Listed here are the static permittivity and effective electron mass of 11 crystals of four elements. All values were obtained from PBEsol calculations run in VASP.

| crystal | structure | static relative permittivity | electron mass (mₑ) |
|---|---|---|---|
| SiGeSn2O8 | Imm2 | 22 | 0.23 |
| ScAl2GaN4 | P2/m | 35 | 0.30 |
| Y2ScGaN4 | R-3m | 56 | 0.31 |
| Ca2MgP2O8 | R-3m | 31 | 0.46 |
| CsNaTa2O6 | Amm2 | 256 | 0.46 |
| Cs2LiBiBr6 | Fm-3m | 16 | 0.48 |
| Li2TaNbO6 | Pmm2 | 36 | 0.54 |
| AlGa2B3N6 | P31m | 10 | 0.57 |
| Al2InCu3O6 | C2/m | 9 | 0.59 |
| LaCuSO | P4/nmm | 21 | 0.61 |
| Cs2TiAg2S4 | P4_2/mcm | 9 | 0.80 |

The largest effective electron mass in the table is found for Cs2TiAg2S4 (0.80 mₑ), and the smallest effective electron mass for SiGeSn2O8 (0.23 mₑ). A larger effective electron mass mostly goes together with a lower static permittivity in this table. Exceptions exist, such as CsNaTa2O6 compared with SiGeSn2O8. The effective electron mass of CsNaTa2O6 (0.46 mₑ) is larger than that of SiGeSn2O8 (0.23 mₑ), but its static permittivity (256) is higher than 22.